We take 9 point defects in crystals that contain sodium and compare their maximum gap near the Fermi level and maximum atomic spin moment, calculated with PBE using VASP. The crystal structures were relaxed beforehand with PBEsol, a different method from the one used here.

| crystal | crystal structure | defect | max. gap near the Fermi level (eV) | max. spin moment of an atom (μB) |
|---|---|---|---|---|
| NaLiTaNbO6 | R3 | Ta vacancy, cell of 39 atoms | 2.79 | 0.81 |
| BaNa4S2I2 | P4/mmm | 25% Te | 2.18 | 0.26 |
| Na3SbO3 | I-43m | P-doped, cell of 28 atoms | 1.48 | 0.20 |
| K2Na3F5 | R-3m | H interstitial, cell of 31 atoms | 2.65 | 0.36 |
| Na3VO4 | I-42m | Mo-doped, cell of 32 atoms | 3.29 | 0.59 |
| Na6ICl5 | Cmmm | Na vacancy (site 1 of 4), cell of 23 atoms | 4.50 | 0.21 |
| NaLi2H3 | P-3m1 | Ca-doped, cell of 54 atoms | 3.46 | 0.21 |
| Na3BiO4 | Cmmm | 25% N, −0.8% biaxial strain in the (001) plane | 1.55 | 0.52 |
| NaLiNb2O6 | R3 | Hg-doped, cell of 40 atoms | 2.44 | 0.40 |

There is no clear pattern between maximum atomic spin moment and maximum gap near the Fermi level across these crystals.